**Crystals that contain tungsten: density and volume per atom**

Listed below are 12 crystals that contain tungsten together with their density and volume per atom. The values come from PBEsol calculations performed in VASP.

| crystal | structure | density (g/cm³) | volume per atom (Å³) |
|---|---|---|---|
| TiCo2W | P4/mmm | 11.5 | 12.59 |
| Ag2W3O9 | P-3m1 | 8.7 | 12.37 |
| WP | zinc blende | 9.2 | 19.40 |
| InWO3 | cubic perovskite | 9.2 | 12.50 |
| TaW2Mo | C2/m | 16.7 | 16.02 |
| WGe2SnO8 | Cmm2 | 7.4 | 10.83 |
| ReW2O9 | Cmmm | 6.5 | 14.95 |
| NbIr6W | P-6m2 | 20.5 | 14.47 |
| In2W2PC | Amm2 | 10.7 | 16.62 |
| W4Mo3N7 | P-6m2 | 13.2 | 10.04 |
| TiW7 | P-4m2 | 17.4 | 15.91 |
| Ni4WMo | C2/m | 11.9 | 11.95 |

Of all entries, WP shows the largest volume per atom (19.40 Å³). At the other end stands W4Mo3N7, with 10.04 Å³. In this set of crystals, the density shows no clear dependence on the volume per atom. Density is the mean atomic mass divided by the volume per atom. When the mass is given in u and the volume in Å³, the result is converted to g/cm³ by multiplying by 1.6605.